# Calculated work function and mean nearest-neighbour distance for films with (001) faces that contain sulfur

For 11 films with (001) faces that contain sulfur, the work function and mean nearest-neighbour distance were calculated with PBEsol using VASP, and the results are given below.

```
crystal       crystal structure                    film  work function (eV)  mean nearest-neighbour distance (Å)
V4GaS8(001)               F-43m                  14.3 Å                 5.2                               2.2565
Pb3SeS2(001)               Immm                  19.0 Å                 4.2                               2.8610
RuSbS(001)               P2_1/c                   5.7 Å                 4.7                               2.3774
Zr4SN4O(001)                  –   8 Å, S at the surface                 4.7                               2.1168
ScSn2S3(001)                  –  8 Å, Sn at the surface                 3.6                               2.6419
PdSeS(001)               P2_1/c                  11.3 Å                 5.1                               2.2691
Pd4S(001)               P-42_1c                   8.3 Å                 4.8                               2.2877
EuS(001)              rock salt                   5.7 Å                 2.4                               2.8214
NiS(001)              rock salt                   9.3 Å                 5.2                               2.2404
EuPb2S3(001)                  –  9 Å, Pb at the surface                 3.3                               2.8503
GaMo4S8(001)              F-43m                  14.5 Å                 5.0                               2.3084
```

A larger mean nearest-neighbour distance generally went together with a smaller work function. Against this tendency, the work function of PdSeS(001) (5.1 eV) was larger than that of Zr4SN4O(001) (4.7 eV), even though its mean nearest-neighbour distance was larger (2.2691 Å against 2.1168 Å).